Elastic constant C44, elastic constant C11 and Young's modulus of crystals that contain cadmium: calculated values

Using LAMMPS with Stillinger-Weber, I calculated the elastic constant C44, elastic constant C11 and Young's modulus of 14 crystals that contain cadmium, and these are the values.

| crystal | structure | C44 (GPa) | C11 (GPa) | Young's modulus (GPa) |
|---|---|---|---|---|
| Cd4Hg2Te5Se | P3m1 | 17.2 | 72 | 50 |
| Cd4HgTe3Se2 | R3m | 19.8 | 78 | 57 |
| Cd5Te2S3 | I-4m2 | 33.4 | 84 | 71 |
| Cd3Hg3TeS5 | P3m1 | 25.0 | 101 | 72 |
| Zn5CdSe6 | P3m1 | 24.3 | 109 | 75 |
| Cd4TeSeS2 | P-4m2 | 36.1 | 92 | 77 |
| ZnCd4TeS4 | I-4m2 | 30.8 | 114 | 78 |
| Cd5HgSe4S2 | P3m1 | 28.7 | 100 | 80 |
| Cd4Se3S | P3m1 | 31.0 | 102 | 84 |
| ZnCd5Se4S2 | P3m1 | 29.4 | 109 | 85 |
| Zn5CdTe3S3 | P3m1 | 25.5 | 155 | 86 |
| Cd2SeS | I-42d | 40.8 | 97 | 89 |
| Cd3SeS2 | P3m1 | 35.1 | 111 | 93 |
| Zn7CdTe2S6 | P3m1 | 28.1 | 177 | 99 |

The Young's modulus and the elastic constant C11 tend to go together: a higher Young's modulus mostly comes with a higher elastic constant C11. One exception is Cd2SeS: its Young's modulus is higher than that of ZnCd4TeS4 (89 GPa against 78 GPa), yet its elastic constant C11 is lower (97 GPa against 114 GPa). Cd5HgSe4S2 likewise does not follow the tendency when compared with Zn5CdSe6. Its Young's modulus is higher (80 GPa versus 75 GPa), but its elastic constant C11 is lower (100 GPa versus 109 GPa). At the top of the range in elastic constant C11 is Zn7CdTe2S6 with 177 GPa, at the bottom Cd4Hg2Te5Se with 72 GPa. The Young's modulus hardly separates ZnCd5Se4S2 (85 GPa) from Zn5CdTe3S3 (86 GPa), but the elastic constant C11 does, at 109 GPa and 155 GPa. The 5 crystals that contain zinc have a mean elastic constant C11 of 133 GPa, the others one of 93 GPa.